Results for crystals that contain carbon: elastic constant C11, density of states near the Fermi level and Young's modulus

The values below are elastic constant C11, density of states near the Fermi level and Young's modulus of 7 crystals that contain carbon, computed with PBEsol as implemented in SIESTA. The column for mean atomic mass is derived from the formula alone.

```
crystal            C11 (GPa)  DOS within 0.2 eV of the Fermi level (states/eV per atom)  mean atomic mass (u)  Young's modulus (GPa)
ScHg3C (Pm-3m)        132.63                                                       0.51                131.75                  50.58
TaC (zinc blende)     343.26                                                       0.36                 96.48                 220.82
ScAg3C (Pm-3m)        217.44                                                       0.83                 76.12                 113.54
TaMo3C4 (Pm-3m)       737.45                                                       0.53                 64.61                 476.88
Y2C (R-3m)            147.37                                                       0.93                 63.27                  76.74
VMoC2 (P4/mmm)        614.20                                                       0.54                 42.73                 521.57
TiVC2 (P4/mmm)        565.88                                                       0.41                 30.71                 515.65
```

The elastic constant C11 ranges from 132.63 GPa for ScHg3C to 737.45 GPa for TaMo3C4. Most crystals with a higher elastic constant C11 also show a higher Young's modulus, although the pattern is not strict. The tendency does not hold for TaMo3C4 and VMoC2. With 737.45 GPa against 614.20 GPa, TaMo3C4 leads in elastic constant C11, while its Young's modulus of 476.88 GPa is lower than the 521.57 GPa of VMoC2.